Table of gap between filled and empty levels, maximum shift of a host atom and defect formation energy for point defects in crystals that contain sulfur

Each row of the table is one of 9 point defects in crystals that contain sulfur. The columns give the gap between filled and empty levels, maximum shift of a host atom and defect formation energy. All entries were obtained with PBEsol in GPAW 26.7.0.

| crystal | crystal structure | defect | gap between filled and empty levels (eV) | max. shift of a host atom (Å) | defect formation energy (eV) |
|---|---|---|---|---|---|
| WMo2S6 | – | Mo-on-W antisite, sheet, cell of 36 atoms | 1.740 | 0.0 | -0.2 |
| Zn3CdSe2S2 | Cmm2 | Zn-on-Cd antisite, cell of 32 atoms | 1.238 | 0.2 | -0.4 |
| Zn3CdS4 | P3m1 | Cd-on-Zn antisite (site 1 of 3), cell of 32 atoms | 1.513 | 0.2 | 0.5 |
| GeSb2Te3S | – | Sb vacancy (site 1 of 2), sheet, cell of 27 atoms | 0.000 | 0.5 | 1.0 |
| GeS2 | I-42d | S vacancy, cell of 29 atoms | 1.773 | 0.5 | 0.8 |
| Ga2CS | R3m | H interstitial, cell of 29 atoms | 0.000 | 0.6 | 0.7 |
| Zn4TeSeS2 | P3m1 | Te vacancy (site 1 of 2), cell of 47 atoms | 0.476 | 0.7 | 1.9 |
| Sn3Se4S2 | – | Sn-on-Se antisite (site 2 of 2), sheet, cell of 27 atoms | 0.419 | 0.7 | 1.2 |
| Si2P2S | Cmc2_1 | Si vacancy, cell of 29 atoms | 0.435 | 1.0 | 3.0 |

No crystal in the table exceeds the maximum shift of a host atom of the Si vacancy in Si2P2S, which is 1.0 Å. None falls below that of the Mo-on-W antisite in WMo2S6, which is 0.0 Å. In most pairs of crystals, the one with the higher defect formation energy also has the larger maximum shift of a host atom. Compare the Sb vacancy in GeSb2Te3S with the H interstitial in Ga2CS. The Sb vacancy in GeSb2Te3S has the higher defect formation energy of the two, 1.0 eV against 0.7 eV. Its maximum shift of a host atom is still smaller, 0.5 Å against 0.6 Å. This pair is an exception.

Each defect is neutral. Its energy counts exchanged atoms against the pure elements.